Crystals of space group P-6m2 that contain oxygen: lattice parameter a, density and formation energy

What follows are calculated lattice parameter a, density and formation energy for 9 crystals of space group P-6m2 that contain oxygen. I did the calculations in VASP at the HSE06 level.

\begin{tabular}{lrrr}
\hline
crystal & a (Å) & density (g/cm³) & formation energy (eV/atom) \\
\hline
Mg5ZnO6 & 3.48 & 3.540 & -2.582 \\
Y2CuAgO4 & 3.51 & 5.392 & -2.511 \\
Sc2CuAgO4 & 3.23 & 5.041 & -2.506 \\
Mg5CdO6 & 3.58 & 3.817 & -2.437 \\
Mg5HgO6 & 3.58 & 4.677 & -2.252 \\
Al2CuAgO4 & 2.87 & 5.716 & -2.149 \\
AlGaAg2O4 & 2.95 & 6.760 & -1.682 \\
Ga2CuAgO4 & 2.99 & 6.731 & -1.390 \\
CuAgBi2O4 & 3.68 & 7.604 & -0.765 \\
\hline
\end{tabular}

Lattice parameter a and density don't seem to be connected here in any obvious way. The 3 crystals that contain magnesium have a mean lattice parameter a of 3.55 Å. For the others it is 3.21 Å. I find almost equal lattice parameters a for Mg5ZnO6 and Y2CuAgO4, 3.48 Å and 3.51 Å, yet the density is 3.540 g/cm³ for one and 5.392 g/cm³ for the other.